# Progress table: gap between filled and empty levels, distance to the site's neighbours, maximum atomic spin moment and change in volume per atom of arsenic-doped crystals

So far I have finished 7 arsenic-doped crystals. The table shows their gap between filled and empty levels, distance to the site's neighbours, maximum atomic spin moment and change in volume per atom, all calculated with PBEsol in the unnamed plane-wave code.

```
crystal     crystal structure                      defect  gap between filled and empty levels (eV)  mean distance to neighbours (Å)  max. spin moment of an atom (μB)  change in volume (%)
CN                       Pnnm  As-doped, cell of 32 atoms                                     0.412                             1.82                              0.15                  8.24
Li2O                     Pnma  As-doped, cell of 48 atoms                                     0.361                             2.38                              0.32                  9.09
CsRbIn2Te4                 C2  As-doped, cell of 32 atoms                                     0.149                             2.64                              0.33                 -1.79
Ni2SiO4                spinel  As-doped, cell of 56 atoms                                     0.020                             1.82                              1.58                  1.33
SnO2                 P4_2/mnm  As-doped, cell of 24 atoms                                     0.000                             2.48                              0.33                  6.74
RbLaS2                   R-3m  As-doped, cell of 28 atoms                                     0.000                             3.01                              0.44                  1.07
Sr5TeSe4                 I4/m  As-doped, cell of 40 atoms                                     0.000                             3.14                              0.47                  0.19
```

As far as I can see, the distance to the site's neighbours tends to run against the gap between filled and empty levels: where the gap between filled and empty levels is larger, the distance to the site's neighbours is usually smaller. I note an exception in As-doped Li2O compared with As-doped Ni2SiO4: its gap between filled and empty levels is larger (0.361 eV versus 0.020 eV), while its distance to the site's neighbours is larger (2.38 Å versus 1.82 Å).